For this report, 6 chromium-doped crystals that contain nitrogen were studied. Their density of states near the Fermi level and change in volume per atom, as calculated with r2SCAN in the unnamed plane-wave code, are shown in the table.

| crystal | crystal structure | defect | DOS within 0.4 eV of the Fermi level (states/eV per atom) | change in volume (%) |
|---|---|---|---|---|
| HfNb3Mo2N6 | P3m1 | Cr-doped, cell of 48 atoms | 0.3 | -0.026 |
| TiN | rock salt | Cr-doped, cell of 32 atoms | 0.4 | -0.316 |
| WN | WC type | Cr-doped, cell of 36 atoms | 0.5 | -0.426 |
| MoN | WC type | Cr-doped, cell of 36 atoms | 0.5 | -0.456 |
| W3Mo2N5 | Cm | Cr-doped, cell of 30 atoms | 0.5 | -0.560 |
| NbN | WC type | Cr-doped, cell of 36 atoms | 0.1 | -1.319 |

In this table, there is no clear relation between the change in volume per atom and the density of states near the Fermi level.